This table covers 15 crystals that contain chlorine. Their longitudinal speed of sound and effective electron mass were obtained from calculations with PBEsol in GPAW. The mean atomic mass is given by the composition alone and requires no calculation of the crystal. Whether all of these crystals can be prepared is not shown by such calculations, and several exist only in theory.

| crystal | longitudinal speed of sound (km/s) | electron mass (mₑ) | mean atomic mass (u) |
|---|---|---|---|
| CsSnI2Cl (Pmmm) | 2.544 | 0.8 | 108.2 |
| CsPbBr2Cl (P4/mmm) | 2.775 | 0.2 | 107.1 |
| CsGeI2Cl (Pmmm) | 2.864 | 0.8 | 99.0 |
| CuBiPCl (Pmn2_1) | 3.357 | 0.2 | 84.7 |
| SnPbSb2Cl2O4 (Amm2) | 3.789 | 0.3 | 70.4 |
| CsCdCl3 (cubic perovskite) | 3.746 | 0.2 | 70.3 |
| SnSbClO2 (Cmcm) | 4.124 | 0.3 | 61.6 |
| Li8I7Cl (Fm-3m) | 3.200 | 0.4 | 61.2 |
| CsRbSnCl6 (F-43m) | 2.489 | 0.5 | 61.1 |
| Sr2PCl (R-3m) | 4.241 | 0.4 | 60.4 |
| LaYCl6 (P-6) | 4.257 | 2.5 | 55.1 |
| Cu4BrCl3 (P-43m) | 3.997 | 0.2 | 55.1 |
| Li2CdCl4 (spinel) | 4.018 | 0.4 | 38.3 |
| Li4ZnCdCl8 (F-43m) | 4.258 | 0.4 | 34.9 |
| K2Na2HCl3 (I4/mmm) | 4.377 | 1.4 | 28.9 |

K2Na2HCl3 shows the highest longitudinal speed of sound in the table (4.377 km/s), while CsRbSnCl6 shows the lowest longitudinal speed of sound (2.489 km/s). A higher longitudinal speed of sound tends to go with a lower mean atomic mass, although not in every case.

Take CuBiPCl and CsRbSnCl6. The longitudinal speed of sound of CuBiPCl is higher, 3.357 km/s against 2.489 km/s, but its mean atomic mass, 84.7 u, is higher than that of CsRbSnCl6, 61.1 u. A mean longitudinal speed of sound of 2.884 km/s applies to the 5 crystals that contain caesium, while the rest average 3.962 km/s.